**Mean nearest-neighbour distance and lattice thermal conductivity at 300 K of crystals of three elements**

The mean nearest-neighbour distance and lattice thermal conductivity at 300 K of 11 crystals of three elements were calculated with VASP 6.6.1 at the r2SCAN level and are collected in the table.

| crystal | mean nearest-neighbour distance (Å) | lattice thermal conductivity at 300 K (W/(m K)) |
|---|---|---|
| KBiTe2 (R-3m) | 3.26 | 2 |
| MgCd3Se4 (P-43m) | 2.61 | 6 |
| Ga2Se2S (Imm2) | 2.30 | 10 |
| Na6SeS2 (I4/mmm) | 2.84 | 4 |
| NbAlO4 (I-4m2) | 1.92 | 15 |
| GaAlP2 (I-42d) | 2.37 | 45 |
| CsZnP (P-6m2) | 2.83 | 4 |
| MgCd2O3 (P-3m1) | 2.25 | 6 |
| LiAlO2 (I4_1/amd) | 1.89 | 24 |
| Na2BrCl (P4/nmm) | 2.80 | 2 |
| Ga2SbAs (R3m) | 2.52 | 24 |

The mean lattice thermal conductivity at 300 K is 28 W/(m K) for the 3 crystals that contain aluminium and 7 W/(m K) for the others. On the whole, the lattice thermal conductivity at 300 K is lower where the mean nearest-neighbour distance is larger. The tendency does not hold for GaAlP2 against NbAlO4: the mean nearest-neighbour distance is larger for GaAlP2 (2.37 Å against 1.92 Å), whereas its lattice thermal conductivity at 300 K is higher (45 W/(m K) against 15 W/(m K)). Likewise, Ga2SbAs has a larger mean nearest-neighbour distance than MgCd2O3 (2.52 Å and 2.25 Å respectively), although the lattice thermal conductivity at 300 K of Ga2SbAs, 24 W/(m K), is higher than that of MgCd2O3, 6 W/(m K).